**Crystals of space group R3m: calculated effective electron mass and density**

Calculated values of effective electron mass and density are given below for 10 crystals of space group R3m. All were obtained with LDA in CP2K 2026.2.

```
crystal,electron mass (mₑ),density (g/cm³)
Y3AlInN5,0.375,6.379
Sc2AlGaN4,0.355,5.144
Al7As5P2,0.345,3.428
Ga3B2P5,0.341,3.940
Al8AsP7,0.315,2.598
MgZnBrN,0.146,5.265
Al5Sb4As,0.126,4.263
AlGaAsP,0.117,3.998
AlGa2In2P5,0.097,4.198
Cd2SeS,0.063,5.377
```

At the ends of the range of the density stand Y3AlInN5 (6.379 g/cm³) and Al8AsP7 (2.598 g/cm³). A clear connection between the effective electron mass and the density is not apparent in these data. If the table is divided, the 5 crystals that contain phosphorus give a mean density of 3.632 g/cm³, and the others give 5.286 g/cm³. Slightly smaller volumes than measured, and thus slightly higher densities, are usually obtained with LDA.